**Table: band gaps of crystals that contain sulfur**

Below are 8 crystals that contain sulfur. Their band gaps come from calculations with PBE0@PBE, run in GPAW. A different method, LDA, was used to relax the structures first. One column needs no calculation at all. The mean atomic mass comes straight from the chemical formula.

| crystal | structure | mean atomic mass (u) | band gap (eV) |
|---|---|---|---|
| HgPbS2 | R3m | 118 | 2.1 |
| BaS | rock salt | 85 | 3.7 |
| Cd8SeS7 | P3m1 | 75 | 2.5 |
| ZnCdHgS3 | Imm2 | 79 | 2.4 |
| Ga2S3 | Cc | 47 | 3.7 |
| K2S | antifluorite | 37 | 4.3 |
| LiAgS | Cmcm | 49 | 3.0 |
| SiS2 | I-42d | 31 | 4.5 |

For most crystals here, the band gap and the mean atomic mass change in opposite directions. A larger band gap usually comes with a lower mean atomic mass. BaS and Cd8SeS7 go against this tendency. BaS has the larger band gap of the two (3.7 eV and 2.5 eV), but its mean atomic mass of 85 u is higher than that of Cd8SeS7, which is 75 u. For the band gap, the two ends of the range are SiS2 and HgPbS2. SiS2 sits at the top with 4.5 eV, and HgPbS2 sits at the bottom with 2.1 eV.